Calculations with PBEsol in VASP gave the Poisson's ratio and basal-plane thermal expansion coefficient at 300 K of 8 crystals that contain oxygen, which are listed here.

```
crystal,Poisson's ratio,basal-plane thermal expansion coefficient at 300 K (×10⁻⁶/K)
LiIO3 (P6_3),0.2142,22
BaZrO3 (I4/mcm),0.2860,15
LiNbO3 (R-3),0.3043,14
MgZnO2 (R-3m),0.2871,12
InAgO2 (P6_3/mmc),0.3817,8
CoCuO2 (R-3m),0.3462,8
BaTiO3 (R3m),0.2972,8
ZnCdO2 (P3m1),0.4025,6
```

In most cases, a larger basal-plane thermal expansion coefficient at 300 K goes with a lower Poisson's ratio. LiNbO3 and MgZnO2 run against this tendency: LiNbO3 has the larger basal-plane thermal expansion coefficient at 300 K (14 ×10⁻⁶/K against 12 ×10⁻⁶/K), yet its Poisson's ratio is higher (0.3043 against 0.2871). ZnCdO2 shows the highest Poisson's ratio, 0.4025, while LiIO3 shows the lowest Poisson's ratio, 0.2142.